### Band gaps calculated for crystals that contain bismuth

Using Quantum ESPRESSO 7.5, the band gaps were calculated at the BLYP level for 10 crystals that contain bismuth, and the values are summarised in the following table. The geometries were taken from earlier relaxations performed with PBEsol. The column for mean atomic mass requires no calculation, since it is fixed by the formula of each crystal.

| crystal | structure | mean atomic mass (u) | band gap (eV) |
|---|---|---|---|
| NaBiF6 | R-3 | 43.2 | 3.092 |
| ScAl2BiO6 | I-42m | 40.4 | 2.818 |
| Ba2TaBiO6 | C2/m | 76.1 | 2.538 |
| YBi2ClO4 | P4/mmm | 75.8 | 1.529 |
| NaBiS2 | I4_1/amd | 74.0 | 0.885 |
| BiSbTe2S | Pm | 123.6 | 0.312 |
| Sr2Bi | I4/mmm | 128.1 | 0.000 |
| CaCuBi | P6_3/mmc | 104.2 | 0.000 |
| TaNbBi2 | Imm2 | 173.0 | 0.000 |
| AlFeBi2Se6 | R3 | 97.5 | 0.000 |

The mean atomic mass broadly decreases as the band gap increases across the table. The comparison of Ba2TaBiO6 with NaBiS2 runs counter to this trend. Although Ba2TaBiO6 has the larger band gap of the two (2.538 eV against 0.885 eV), its mean atomic mass is higher (76.1 u against 74.0 u). The mean band gap is 2.295 eV for the 3 crystals that contain oxygen and 0.613 eV for those that do not.